## Films that contain sulfur: surface energy and mean nearest-neighbour distance

Listed below are 12 films that contain sulfur together with their surface energy and mean nearest-neighbour distance, as calculated in UPET at the PET-MAD-S 1.6 level.

| crystal | crystal structure | film | surface energy (J/m²) | mean nearest-neighbour distance (Å) |
|---|---|---|---|---|
| Pb3SeS2(11-20) | P-3m1 | 4.3 Å | 0.22 | 2.726 |
| Cs2S3(100) | Cmc2_1 | 7.6 Å | 0.20 | 2.618 |
| In2S3(0001) | R-3c | 8.9 Å | 0.12 | 2.579 |
| CdPbS2(100) | Pmn2_1 | 7.7 Å | 0.33 | 2.518 |
| AgBiS(010) | Pnma | 6.6 Å | 0.27 | 2.467 |
| Mg2Cd2HgS5(11-20) | R3m | 6.1 Å | 0.53 | 2.438 |
| ReTeS(001) | F-43m | 5.0 Å | 0.64 | 2.430 |
| MgZnSeS(11-20) | P3m1 | 7.9 Å | 0.41 | 2.361 |
| Zn2TeS(11-20) | P3m1 | 6.1 Å | 0.30 | 2.360 |
| TlNi2S2(101) | I4/mmm | 7.1 Å | 0.43 | 2.355 |
| Zn3SeS2(11-20) | P3m1 | 7.7 Å | 0.48 | 2.297 |
| Zn4CdS5(11-20) | R3m | 7.7 Å | 0.47 | 2.297 |

- As a general trend, a crystal with a larger mean nearest-neighbour distance tends to have a lower surface energy.
- One case running against this is Mg2Cd2HgS5(11-20), whose mean nearest-neighbour distance (2.438 Å) exceeds that of Zn2TeS(11-20) (2.360 Å) while its surface energy (0.53 J/m²) is higher than that of Zn2TeS(11-20) (0.30 J/m²).
- The surface energy ranges from 0.12 J/m² for In2S3(0001) up to 0.64 J/m² for ReTeS(001).